## Effective electron mass and formation energy of crystals of space group I-4m2

The table lists the effective electron mass and formation energy of 8 crystals of space group I-4m2, calculated with r2SCAN in VASP 6.6.1.

\begin{tabular}{lrr}
\hline
crystal & electron mass (mₑ) & formation energy (eV/atom) \\
\hline
ScNbSi2O8 & 2.105 & -3.189 \\
ZrHfSiSnO8 & 0.691 & -3.013 \\
YTaSiGeO8 & 1.897 & -2.928 \\
LiLaSb2O7 & 0.309 & -2.141 \\
Sc2SnTe4 & 0.492 & -0.995 \\
Al2AgAsSe2 & 0.187 & -0.680 \\
BeCd2Te2Se & 0.142 & -0.550 \\
Ga2BAsP2 & 0.332 & -0.244 \\
\hline
\end{tabular}

Where the formation energy is higher, the effective electron mass tends to be smaller. Ga2BAsP2 goes against this: its formation energy is higher than that of Al2AgAsSe2 (-0.244 eV/atom against -0.680 eV/atom), yet its effective electron mass is larger (0.332 mₑ against 0.187 mₑ). For the 3 crystals that contain silicon, the effective electron mass averages 1.564 mₑ. For the others it averages 0.292 mₑ. Calculations of this kind leave open whether all these crystals can be made. Some are known only on paper.